### Calculated formation energy and mean nearest-neighbour distance of crystals that contain antimony

Calculations with PBE in VASP gave the formation energy and mean nearest-neighbour distance of 10 crystals that contain antimony. The table below shows the results. The mean atomic mass is not a calculated result. It follows from the chemical formula.

```
crystal              formation energy (eV/atom)  mean nearest-neighbour distance (Å)  mean atomic mass (u)
LaScSb4 (Amm2)                          -0.6640                                 3.15                 111.8
GaSb3As4 (R3m)                           0.0315                                 2.64                  91.8
InCu2Sb (Pmma)                           0.0080                                 2.64                  90.9
K2La2Sb2O (Imm2)                        -1.2948                                 2.82                  87.9
SrCaCu2Sb2 (P-3m1)                      -0.6950                                 2.85                  83.1
AlGa2In2SbAs4 (Cm)                      -0.2727                                 2.54                  81.8
Al5GaSb3As2P (Pm)                       -0.2894                                 2.53                  62.6
GaBSbP (I2_12_12_1)                      0.0661                                 2.20                  58.3
Al2Ga4SbAs2P3 (Cm)                      -0.3678                                 2.43                  58.1
KNaNbSbO6 (Pmmm)                        -2.0354                                 2.16                  37.3
```

Most crystals with a higher mean atomic mass also show a larger mean nearest-neighbour distance. Compare GaSb3As4 and SrCaCu2Sb2. The mean atomic mass is 91.8 u for GaSb3As4 and 83.1 u for SrCaCu2Sb2. The mean nearest-neighbour distance is 2.64 Å for GaSb3As4 and 2.85 Å for SrCaCu2Sb2. So GaSb3As4 has the higher mean atomic mass but the smaller mean nearest-neighbour distance. The mean nearest-neighbour distance of LaScSb4 is 3.15 Å. This is the largest value in the table. The mean nearest-neighbour distance of KNaNbSbO6 is the smallest, at 2.16 Å.